This page collects calculated elastic constant C33, maximum zone-centre phonon frequency without LO shift and Poisson's ratio for 7 crystals of space group P4/mmm that contain palladium. The calculations used EAM as implemented in LAMMPS.

```json
[
  {"crystal": "Ag6AuPd", "C33 (GPa)": 138, "max. phonon at Γ, no LO shift (cm⁻¹)": 180, "Poisson's ratio": 0.3571},
  {"crystal": "NiAu2Pd", "C33 (GPa)": 175, "max. phonon at Γ, no LO shift (cm⁻¹)": 199, "Poisson's ratio": 0.3876},
  {"crystal": "Fe2NiPd", "C33 (GPa)": 181, "max. phonon at Γ, no LO shift (cm⁻¹)": 257, "Poisson's ratio": 0.3564},
  {"crystal": "NiPd", "C33 (GPa)": 188, "max. phonon at Γ, no LO shift (cm⁻¹)": 254, "Poisson's ratio": 0.3559},
  {"crystal": "FeNi6Pd", "C33 (GPa)": 196, "max. phonon at Γ, no LO shift (cm⁻¹)": 300, "Poisson's ratio": 0.3168},
  {"crystal": "Fe2PdPt", "C33 (GPa)": 199, "max. phonon at Γ, no LO shift (cm⁻¹)": 248, "Poisson's ratio": 0.3696},
  {"crystal": "Fe9CoPd2", "C33 (GPa)": 222, "max. phonon at Γ, no LO shift (cm⁻¹)": 308, "Poisson's ratio": 0.3264}
]
```

Of all entries, Fe9CoPd2 reaches the highest elastic constant C33 with 222 GPa, while Ag6AuPd stays at 138 GPa, the lowest value listed. The elastic constant C33 and the maximum zone-centre phonon frequency without LO shift tend to rise together: where the elastic constant C33 is higher, the maximum zone-centre phonon frequency without LO shift is usually higher. Fe2PdPt and Fe2NiPd break the pattern. Fe2PdPt has the higher elastic constant C33, 199 GPa to 181 GPa, but its maximum zone-centre phonon frequency without LO shift is lower, 248 cm⁻¹ to 257 cm⁻¹. The 4 crystals that contain iron have a mean elastic constant C33 of 200 GPa, the others one of 167 GPa.